Computed effective electron mass and minimum direct gap of crystals of four elements

Here we have 8 crystals of four elements, and for each of them the effective electron mass and minimum direct gap as calculated with AM05. The calculations were run in SIESTA. The geometry of each crystal comes from an earlier relaxation with PBE.

| crystal | electron mass (mₑ) | minimum direct gap (eV) |
|---|---|---|
| La2LuYO6 (P3m1) | 1.0 | 4.193 |
| NaLiTa2O6 (R3) | 0.9 | 3.213 |
| LiPb2IO6 (Fm-3m) | 0.8 | 2.070 |
| Sc3AlIn2N6 (P3m1) | 0.3 | 1.609 |
| TiAl2PbO6 (I-42m) | 1.5 | 1.523 |
| Mg2ZrTiO6 (P4/mmm) | 0.3 | 1.044 |
| BeCd2HgTe4 (Pm) | 0.1 | 0.674 |
| Zn4HgTeSe4 (Imm2) | 0.1 | 0.503 |

Grouping by whether they contain oxygen, we find a mean effective electron mass of 0.9 mₑ for the 5 that do and 0.2 mₑ for those that do not. There is a tendency here: where the minimum direct gap is larger, the effective electron mass is mostly larger as well. One exception is NaLiTa2O6 compared with TiAl2PbO6. Although the minimum direct gap of NaLiTa2O6 is larger, at 3.213 eV against 1.523 eV, its effective electron mass of 0.9 mₑ is smaller than the 1.5 mₑ of TiAl2PbO6.